**Formation energy and band gap of crystals that contain sulfur**

For 6 crystals that contain sulfur, the table reports formation energy and band gap as obtained from calculations with rev-vdW-DF2. These calculations were carried out in Quantum ESPRESSO 7.5. Unlike the other columns, the mean atomic mass comes from the formula alone.

\begin{tabular}{lrrr}
\hline
crystal & mean atomic mass (u) & formation energy (eV/atom) & band gap (eV) \\
\hline
W4TeSe5S2 (P3m1) & 110.16 & -0.5604 & 0.306 \\
Hf2TeSeS2 (P3m1) & 104.61 & -1.2214 & 0.000 \\
TaW2SnS8 (P-6m2) & 76.98 & -0.7674 & 0.000 \\
InGeBiS4 (R3m) & 74.95 & -0.4628 & 0.156 \\
TiPtS4 (P-3m1) & 61.86 & -0.9770 & 0.000 \\
MgSnP2S6 (C2) & 39.73 & -0.6374 & 1.581 \\
\hline
\end{tabular}

Crystals with a higher formation energy tend to have a larger band gap. InGeBiS4 runs against this tendency when compared with MgSnP2S6. Its formation energy is higher, with −0.4628 eV/atom as opposed to −0.6374 eV/atom. Its band gap, however, is smaller, with 0.156 eV as opposed to 1.581 eV.